Below are the mean nearest-neighbour distance, net spin moment per atom and work function of 8 films with (110) faces. All values were calculated with PBEsol in Quantum ESPRESSO.

| crystal | crystal structure | film | mean nearest-neighbour distance (Å) | net moment per atom (μB) | work function (eV) |
|---|---|---|---|---|---|
| AlFe(110) | CsCl type | 4.0 Å | 2.5260 | 1.08 | 4.48 |
| TiCrN2(110) | P4/mmm | 8.3 Å | 2.0158 | 0.66 | 3.42 |
| FeRh(110) | CsCl type | 10.5 Å | 2.5336 | 2.13 | 4.96 |
| FeB(110) | I4_1/amd | 4.1 Å | 1.8823 | 0.65 | 5.28 |
| Fe2PdPt(110) | Pmmm | 8.7 Å | 2.5960 | 1.69 | 5.01 |
| Fe2RuPb(110) | Heusler | 4.3 Å | 2.5278 | 1.52 | 4.36 |
| TaMn2Al(110) | Heusler | 6.3 Å | 2.5365 | 0.86 | 4.83 |
| ZrCrN2(110) | P4/mmm | 4.4 Å | 2.0412 | 0.62 | 2.76 |

As a tendency, crystals with a larger net spin moment per atom also showed a larger mean nearest-neighbour distance. One exception was Fe2RuPb(110): its net spin moment per atom was larger than that of TaMn2Al(110) (1.52 μB against 0.86 μB), yet its mean nearest-neighbour distance was smaller (2.5278 Å against 2.5365 Å).

Across the table, the 5 crystals that contain iron had a mean net spin moment per atom of 1.41 μB, and the others one of 0.71 μB. For net spin moment per atom, the extremes were FeRh(110) at 2.13 μB and ZrCrN2(110) at 0.62 μB.